Table of band gap and minimum optical phonon frequency for crystals of three elements

The table below lists the band gap and minimum optical phonon frequency of 13 crystals of three elements, calculated with PBE+D3(BJ) in the unnamed code.

| crystal | band gap (eV) | min. optical phonon at Γ (cm⁻¹) |
|---|---|---|
| AlCuO2 (P4/mmm) | 0.00 | -337 |
| VSnS4 (P2/m) | 0.00 | -68 |
| TaAsBr8 (P2/m) | 0.43 | -58 |
| Ga3InSe4 (P2_1/m) | 0.65 | 18 |
| ZnIn2S4 (P6_3mc) | 0.26 | 18 |
| Ta3SeI7 (P6_3mc) | 0.55 | 19 |
| WMo3Se8 (P-6m2) | 0.75 | 20 |
| VSeS (P-6m2) | 0.00 | 20 |
| HfTiSe4 (P-3m1) | 0.00 | 30 |
| ReMoS4 (Pmmn) | 0.00 | 33 |
| La2I3Cl3 (Amm2) | 1.88 | 54 |
| Sn2SeS3 (Cm) | 0.96 | 65 |
| PtReS4 (P2/m) | 0.00 | 100 |

The highest minimum optical phonon frequency in the table belongs to PtReS4, at 100 cm⁻¹, and the lowest to AlCuO2, at -337 cm⁻¹. No clear trend links the band gap to the minimum optical phonon frequency across this set. A negative value in the table denotes an imaginary frequency, which indicates that the structure is not stable in this form.